**Distance to the site's neighbours, maximum atomic spin moment and maximum gap near the Fermi level of point defects in crystals that contain niobium**

This page lists the distance to the site's neighbours, maximum atomic spin moment and maximum gap near the Fermi level of 10 point defects in crystals that contain niobium. I calculated all values with PBEsol in the unnamed plane-wave code.

| crystal | crystal structure | defect | mean distance to neighbours (Å) | max. spin moment of an atom (μB) | max. gap near the Fermi level (eV) |
|---|---|---|---|---|---|
| NaLiNb2O6 | R3 | Cl-doped, cell of 40 atoms | 2.37 | 0.19 | 3.0 |
| Ba2ScNbO6 | Fm-3m | Sr-doped, cell of 40 atoms | 2.31 | 0.15 | 2.6 |
| Y2TaNbO8 | P1 | N-doped, cell of 24 atoms | 2.26 | 0.47 | 2.0 |
| Nb2Ag2N3F3 | C2 | 12.5% Co | 2.18 | 1.83 | 0.5 |
| Nb2O5 | C2/c | N-doped, cell of 28 atoms | 2.11 | 0.56 | 1.4 |
| Li2TaNbO6 | R3 | Hf-doped, cell of 40 atoms | 2.07 | 0.10 | 3.4 |
| NbGaO4 | C2/m | 16.7% Zn | 2.05 | 0.20 | 3.3 |
| Ca2Nb2O7 | Fd-3m | Sn-doped, cell of 44 atoms | 2.04 | 0.23 | 2.6 |
| YNbO4 | P2/c | 12.5% N | 1.97 | 0.47 | 2.0 |
| Ba3Nb2O8 | R-3m | Hf-doped, cell of 26 atoms | 1.93 | 0.21 | 4.3 |

The largest maximum gap near the Fermi level in the table belongs to Hf-doped Ba3Nb2O8 (4.3 eV), the smallest to Nb2Ag2N3F3 with 12.5% Co (0.5 eV). On the whole, maximum gap near the Fermi level falls as maximum atomic spin moment rises in this table, with some exceptions. One exception is Hf-doped Ba3Nb2O8: its maximum atomic spin moment is larger than that of Sr-doped Ba2ScNbO6 (0.21 μB against 0.15 μB), yet its maximum gap near the Fermi level is larger (4.3 eV against 2.6 eV).